The table below lists the volumes per atom of 10 crystals that contain silicon, calculated with PBE in VASP 6.6.1. The mean atomic mass is determined by the formula of each crystal and is therefore independent of the calculations.

\begin{tabular}{lrrr}
\hline
crystal & structure & volume per atom (Å³) & mean atomic mass (u) \\
\hline
Si3Bi2TeSe2 & P-3m1 & 27.21 & 98.47 \\
Lu2SiF2 & P-3m1 & 18.07 & 83.20 \\
Si3Sn2 & P-4m2 & 21.60 & 64.33 \\
Zr2Si3 & R-3m & 17.93 & 53.34 \\
Si3Ge & Fm-3m & 15.69 & 39.22 \\
ScSiS4 & P4/mmm & 20.72 & 33.55 \\
Si8N & P6/mmm & 17.16 & 26.52 \\
Si7N & Cmc2\_1 & 17.25 & 26.33 \\
ScSi2O3 & I4/mmm & 12.10 & 24.85 \\
Si2C3 & P1 & 13.55 & 18.44 \\
\hline
\end{tabular}

The volume per atom ranges from 12.10 Å³ for ScSi2O3 to 27.21 Å³ for Si3Bi2TeSe2. In the majority of cases, the crystals of higher mean atomic mass are also those of larger volume per atom. An exception is Zr2Si3. Its mean atomic mass (53.34 u) is higher than that of ScSiS4 (33.55 u), yet its volume per atom, 17.93 Å³, is smaller than the 20.72 Å³ of ScSiS4.